### The net spin moment per atom and lattice parameter a of crystals of space group Imma from calculation

I calculated the net spin moment per atom and lattice parameter a of 12 crystals of space group Imma with PBEsol, using Quantum ESPRESSO, and collect the results in the table below.

```
crystal,net moment per atom (μB),a (Å)
TiCrCuS4,0.41,6.8334
InCuSnO4,0.00,6.0145
Fe2PS5,0.07,6.1954
LiVCuO4,0.14,5.6375
AlCoCu,0.31,4.5934
TiCrN2,0.54,5.9139
AlCuRu,0.15,4.6204
MnCdGeO4,0.00,6.0199
SrRuO3,0.36,5.4866
Al2CuO4,0.14,5.5500
MnFeNiO4,0.14,5.8237
LiMnRhO4,0.43,5.7152
```

The net spin moment per atom and the lattice parameter a show no consistent relation across these crystals.